# Calculated formation energies for crystals that contain aluminium

This table gives 7 crystals that contain aluminium with their formation energies, calculated in Quantum ESPRESSO 7.5 with PBE. The mean atomic mass column comes from the formula, not from the calculations.

```
crystal               formation energy (eV/atom)  mean atomic mass (u)
Al2Ga3Sb2As3 (I-4m2)                       −0.27                    73
Sc2AlBiO6 (R3)                             −2.70                    42
Ti3AlO6 (R3)                               −2.85                    27
Al4Bi3AsO12 (R3m)                          −2.01                    50
AlIn5SbAs4P (Pm)                           −0.23                    88
AlIn3Ag4 (P-6m2)                            0.03                   100
AlGa2Sb2N (I-4m2)                           0.15                    71
```

A higher formation energy generally goes with a higher mean atomic mass here, though not in every case. Compare AlGa2Sb2N and AlIn5SbAs4P. AlGa2Sb2N has a higher formation energy (0.15 eV/atom vs −0.23 eV/atom), but its mean atomic mass is lower: 71 u vs 88 u. The highest formation energy belongs to AlGa2Sb2N (0.15 eV/atom), the lowest formation energy to Ti3AlO6 (−2.85 eV/atom).